The table below lists the bulk modulus, volume per atom and longitudinal speed of sound of 7 crystals of three elements, calculated with PET-MAD-S 1.6 in UPET 0.3.1. The column for mean atomic mass requires no calculation, since it is determined by the chemical formula.

```
crystal   structure  bulk modulus (GPa)  volume per atom (Å³)  mean atomic mass (u)  longitudinal speed of sound (km/s)
Al2PN         P-4m2               134.1                  14.7                 24.74                               8.976
SrCa2F6      I4/mmm                81.3                  14.4                 31.31                               6.122
Mg4HfN4       P-43m               132.0                  12.9                 36.86                               7.172
AgSbS3         C2/m                14.8                  25.7                 65.16                               2.429
Mg3Te2Se       C2/m                50.4                  24.3                 67.85                               4.542
LiHfGe       I4/mmm                81.6                  17.2                 86.02                               4.426
CsTlF2       P4/mmm                30.2                  24.5                 93.82                               2.691
```

Of all crystals listed, Al2PN shows the highest longitudinal speed of sound (8.976 km/s). At the other end of the range stands AgSbS3, with 2.429 km/s. As a rule, though not without exceptions, a higher longitudinal speed of sound is accompanied by a higher bulk modulus. A counterexample is provided by SrCa2F6 and LiHfGe. The former has the higher longitudinal speed of sound, 6.122 km/s as opposed to 4.426 km/s, but the lower bulk modulus, 81.3 GPa as opposed to 81.6 GPa.